### Computed band gap and mean nearest-neighbour distance of crystals that contain sodium

Calculated band gap and mean nearest-neighbour distance of 15 crystals that contain sodium are collected in the table. All values were obtained with r2SCAN in VASP.

| crystal | band gap (eV) | mean nearest-neighbour distance (Å) |
|---|---|---|
| Na2VO3 (Cmc2_1) | 0.925 | 1.949 |
| NaFeBi2O6 (R3) | 0.541 | 2.093 |
| KNaNb2O6 (P4/mmm) | 1.992 | 2.149 |
| NaBiO3 (C2/m) | 1.561 | 2.165 |
| NaLaHf2O6 (Fm-3m) | 3.342 | 2.207 |
| NaSbF4 (R-3m) | 4.081 | 2.275 |
| NaBiF4 (R-3m) | 5.014 | 2.338 |
| NaO (CsCl type) | 0.000 | 2.421 |
| NaGe5 (P-42_1m) | 0.000 | 2.541 |
| NaZn3Al (P6/mmm) | 0.000 | 2.641 |
| Na3YCl6 (R-3) | 5.885 | 2.675 |
| Na3BrCl2 (I4/mmm) | 5.535 | 2.790 |
| Na3BrCl2 (P-6m2) | 4.697 | 2.836 |
| NaTlSe2 (I-4m2) | 0.000 | 2.960 |
| NaBiTe2 (R-3m) | 1.409 | 3.182 |

No systematic trend connects the band gap with the mean nearest-neighbour distance in the table. Of the crystals in the table, NaBiTe2 has the largest mean nearest-neighbour distance (3.182 Å) and Na2VO3 the smallest mean nearest-neighbour distance (1.949 Å). These calculations do not establish that every listed crystal can be made. Some are known only on paper.